Crystals that contain zinc: density, formation energy and band gap

Consider 7 crystals that contain zinc. For each of them, density, formation energy and band gap were calculated with PBE, using the unnamed plane-wave code, and the results are collected in the table.

| crystal | structure | density (g/cm³) | formation energy (eV/atom) | band gap (eV) |
|---|---|---|---|---|
| ZnCuPb2O4 | P4/mmm | 7.65 | -0.839 | 0.00 |
| ZnAlTlO4 | R3m | 7.02 | -1.643 | 0.86 |
| ZnCd4Se5 | Imm2 | 5.32 | -0.639 | 0.55 |
| ZnSiAs2 | R3m | 4.48 | -0.100 | 0.00 |
| Zn3CdHgSe5 | Imm2 | 5.76 | -0.580 | 0.38 |
| Mg6Zn2PN | P4/mmm | 2.72 | -0.099 | 0.00 |
| MgZn2CdO4 | Amm2 | 4.93 | -1.574 | 0.76 |

Splitting the table helps. For the 3 crystals that contain cadmium, the mean band gap is 0.56 eV, and for the remaining ones it is 0.21 eV. If the rows are compared pairwise, the one with the larger band gap usually has the lower formation energy. Against the tendency, Zn3CdHgSe5 combines a larger band gap than ZnCuPb2O4 (0.38 eV against 0.00 eV) with a formation energy that is higher (-0.580 eV/atom against -0.839 eV/atom).